# Computed ionisation energy, surface energy, mean nearest-neighbour distance and minimum direct gap, films that contain aluminium

Scope: 12 films that contain aluminium. Quantities: ionisation energy, surface energy, mean nearest-neighbour distance and minimum direct gap. Method: PBEsol, run in Quantum ESPRESSO.

```
crystal             crystal structure    film  ionisation energy (eV)  surface energy (J/m²)  mean nearest-neighbour distance (Å)  minimum direct gap (eV)
AlIn2SbP2(010)                   Imm2   4.2 Å                   4.553                  0.540                               2.4648                     0.91
ScAlO3(100)                      C2/m  12.3 Å                   6.504                  0.613                               1.8292                     4.45
AlN(110)                    rock salt  22.9 Å                   4.588                  3.380                               1.9939                     1.28
CaAlInO4(11-20)                   R3m   8.5 Å                   4.964                  0.728                               1.9699                     1.97
YAlO3(11-20)                     P3m1   9.9 Å                   5.945                 -0.062                               1.8561                     3.39
Al2O3(0001)                      R-3c   4.3 Å                   5.588                  1.891                               1.7440                     3.43
Al3Sb2As(010)                    Imm2  19.1 Å                   4.918                  0.634                               2.5305                     0.98
Al2SiGeO7(010)                     Cm   7.9 Å                   7.413                  1.666                               1.7221                     2.96
AlAs(11-20)                  wurtzite  10.0 Å                   5.469                  0.729                               2.4344                     1.67
Al3GaIn2As3P3(010)                 Cm   6.1 Å                   5.233                  0.825                               2.3984                     0.54
GaAlN2(010)                    Pmc2_1  10.9 Å                   5.882                  1.833                               1.8683                     2.39
AlP(10-10)                   wurtzite  16.7 Å                   5.694                  0.883                               2.3394                     1.81
```

ScAlO3(100) has the largest minimum direct gap in the table, 4.45 eV, and Al3GaIn2As3P3(010) the smallest, 0.54 eV. Crystals with a larger mean nearest-neighbour distance mostly have a smaller minimum direct gap. Compare ScAlO3(100) and Al2SiGeO7(010). The mean nearest-neighbour distance is 1.8292 Å for ScAlO3(100) and 1.7221 Å for Al2SiGeO7(010), and the minimum direct gap is 4.45 eV for ScAlO3(100) and 2.96 eV for Al2SiGeO7(010). The crystal with the larger mean nearest-neighbour distance thus has the larger minimum direct gap, against the tendency. For the 5 crystals that contain oxygen, the mean minimum direct gap is 3.24 eV, compared with 1.37 eV for the others.